## Minimum direct gap, lattice parameter a and density for crystals with the zinc-blende structure

SIESTA was used with RPBE to calculate the minimum direct gap, lattice parameter a and density of the 14 crystals with the zinc-blende structure tabulated below. The column giving mean atomic mass is obtained from each formula and is not an outcome of the calculations.

```
crystal  minimum direct gap (eV)   a (Å)  density (g/cm³)  mean atomic mass (u)
BN                         8.795  3.6386              3.4                    12
AlN                        4.148  4.4156              3.2                    20
AlP                        3.223  5.5439              2.3                    29
TiC                        0.522  4.7597              3.7                    30
BAs                        3.307  4.8719              4.9                    43
SiGe                       1.133  5.6753              3.7                    50
AlAs                       1.716  5.7954              3.5                    51
ZrC                        0.573  5.1177              5.1                    52
MgSe                       2.674  6.0902              3.0                    52
TiGe                       0.354  5.9410              3.8                    60
BSb                        2.754  5.3442              5.8                    66
ZnSe                       1.380  5.8099              4.9                    72
HfC                        0.353  5.0708              9.7                    95
PbSe                       1.353  6.9957              5.6                   143
```

There is a broad tendency for a higher mean atomic mass to go with a larger lattice parameter a. HfC and AlAs go against this tendency. The mean atomic mass of HfC is higher (95 u compared with 51 u), but its lattice parameter a, at 5.0708 Å, is smaller than the 5.7954 Å of AlAs. A further case is ZrC, whose mean atomic mass (52 u) is higher than that of SiGe (50 u) but whose lattice parameter a (5.1177 Å) is smaller than that of SiGe (5.6753 Å). Splitting the table, the 3 crystals that contain selenium average 6.2986 Å in lattice parameter a, and the remainder 5.1067 Å. Across the set, lattice parameter a ranges from 3.6386 Å for BN to 6.9957 Å for PbSe.